Results for oxygen vacancies in crystals that contain oxygen: outward shift of the neighbours and maximum shift of a host atom

The table lists the outward shift of the neighbours and maximum shift of a host atom of 8 oxygen vacancies in crystals that contain oxygen, as calculated with CHGNet 0.3.0 in the chgnet package.

```
crystal     crystal structure                                                                              defect  mean outward shift of neighbours (Å)  max. shift of a host atom (Å)
Ba2SrTi3O9               Pmm2                                           O vacancy (site 5 of 6), cell of 29 atoms                                 0.111                          0.132
HfVO4                    Cmmm                                  O vacancy (next to 2 Hf and 1 V), cell of 23 atoms                                 0.133                          0.186
AlGa3O6                    Cm                                           O vacancy (site 1 of 6), cell of 29 atoms                                -0.080                          0.220
Si3GeO8                  Cmmm                                           O vacancy (site 3 of 3), cell of 23 atoms                                 0.212                          0.240
NaAlSi2O6                C2/c                                           O vacancy (site 2 of 3), cell of 39 atoms                                -0.127                          0.269
Mg2Zn3O5                  R3m                                           O vacancy (site 5 of 5), cell of 29 atoms                                 0.277                          0.290
K6MnO4                 P6_3mc                                           O vacancy (8-fold site), cell of 43 atoms                                 0.289                          0.424
WMoO6                    P4mm  O vacancy (next to 1 W), −1.5% biaxial strain in the (001) plane, cell of 31 atoms                                 0.519                          0.519
```

Of the listed crystals, the O vacancy in WMoO6 has the largest maximum shift of a host atom, at 0.519 Å, and the O vacancy in Ba2SrTi3O9 the smallest, at 0.132 Å. Crystals with a larger outward shift of the neighbours mostly have a larger maximum shift of a host atom as well. An exception is seen for the O vacancy in HfVO4 and the O vacancy in NaAlSi2O6: the O vacancy in HfVO4 has the larger outward shift of the neighbours of the two (0.133 Å against -0.127 Å), yet its maximum shift of a host atom is smaller (0.186 Å against 0.269 Å).